Computed density of states near the Fermi level and work function of selected films that contain barium

For 7 films that contain barium, density of states near the Fermi level and work function were computed at the WC level using SIESTA and are summarized in the table. Crystal structures were relaxed beforehand with PBEsol.

```
crystal           crystal structure    film  DOS within 0.2 eV of the Fermi level (states/eV per atom)  work function (eV)
BaCo2As2(101)                I4/mmm   3.7 Å                                                      0.993               4.003
BaAl4(100)                   I4/mmm   6.8 Å                                                      0.618               3.279
BaLi2Ga2(100)                I4/mmm   9.9 Å                                                      0.422               2.226
BaSrSi4(100)                  I-4m2   6.7 Å                                                      0.404               2.796
BaCaSi4(110)                 C222_1  13.0 Å                                                      0.340               2.417
BaGe5(110)                     Imma   8.4 Å                                                      0.333               3.889
Ba2TiNbS6(10-10)              P-3m1  17.5 Å                                                      0.109               3.584
```

Among the listed crystals, density of states near the Fermi level is highest for BaCo2As2(101) (0.993 states/eV per atom) and lowest for Ba2TiNbS6(10-10) (0.109 states/eV per atom). Within this table, work function does not follow density of states near the Fermi level in any evident way.